Gap between filled and empty levels and maximum atomic spin moment in arsenic vacancies

This table covers 8 arsenic vacancies. It gives their gap between filled and empty levels and maximum atomic spin moment, calculated with HSE06. The program was VASP. The atomic positions and cells were relaxed with PBEsol before this step.

| crystal | crystal structure | defect | gap between filled and empty levels (eV) | max. spin moment of an atom (μB) |
|---|---|---|---|---|
| Al2GaAs3 | P3m1 | As vacancy (next to 3 Al and 1 Ga), +1% biaxial strain in the (0001) plane, cell of 53 atoms | 0.2 | 0.184 |
| Al4AsP3 | Cm | As vacancy, cell of 31 atoms | 0.8 | 0.057 |
| MgSnAs2 | I-42d | As vacancy, cell of 31 atoms | 0.3 | 0.102 |
| Ga3AlAs4 | Amm2 | As vacancy (next to 2 Al and 2 Ga), cell of 31 atoms | 0.0 | 0.072 |
| InAs | zinc blende | As vacancy, cell of 31 atoms | 0.0 | 0.024 |
| Al4Sb3As | Cm | As vacancy, cell of 31 atoms | 0.1 | 0.080 |
| RbMg2AsSe | I-4m2 | As vacancy, −1% biaxial strain in the (001) plane, cell of 24 atoms | 0.1 | 0.051 |
| AlAs | wurtzite | As vacancy, cell of 35 atoms | 0.0 | 0.131 |

No consistent relation between the maximum atomic spin moment and the gap between filled and empty levels appears in this set.